Distance to the site's neighbours and maximum gap near the Fermi level of indium-doped crystals

Listed below are 14 indium-doped crystals together with their distance to the site's neighbours and maximum gap near the Fermi level. The values come from PBEsol calculations performed in the unnamed plane-wave code.

```
crystal     crystal structure                             defect  mean distance to neighbours (Å)  max. gap near the Fermi level (eV)
Ge2SeS                      –  In-doped, sheet, cell of 32 atoms                            2.762                                 0.7
IrSnSe                 P2_1/c         In-doped, cell of 36 atoms                            2.725                                 0.5
BeCd3Se2S2               Cmm2         In-doped, cell of 32 atoms                            2.607                                 1.0
SiGe              zinc blende         In-doped, cell of 54 atoms                            2.546                                 0.3
Ag2GeS3                Cmc2_1         In-doped, cell of 36 atoms                            2.468                                 0.4
MgCN2                P6_3/mmc         In-doped, cell of 72 atoms                            2.336                                 2.3
SnSeO4                   Pnma         In-doped, cell of 24 atoms                            2.278                                 0.9
BaHfN2                 P4/nmm         In-doped, cell of 32 atoms                            2.259                                 1.5
TiSiC2                    R3m         In-doped, cell of 28 atoms                            2.219                                 1.3
PtN2                     Pa-3         In-doped, cell of 48 atoms                            2.180                                 1.2
Ti4Bi2O11                C2/m         In-doped, cell of 34 atoms                            2.142                                 2.5
MgHfTiO5                 Amm2         In-doped, cell of 48 atoms                            2.133                                 2.9
ZrHf3O8                  Pmm2         In-doped, cell of 24 atoms                            2.098                                 4.0
GeO2                 P4_2/mnm         In-doped, cell of 24 atoms                            2.081                                 1.5
```

The maximum gaps near the Fermi level and distances to the site's neighbours broadly run against each other: where the maximum gap near the Fermi level is larger, the distance to the site's neighbours is mostly smaller. In-doped MgCN2 and In-doped PtN2 run counter to this tendency. In-doped MgCN2 has the larger maximum gap near the Fermi level of the two, 2.3 eV against 1.2 eV, but a larger distance to the site's neighbours, 2.336 Å against 2.180 Å.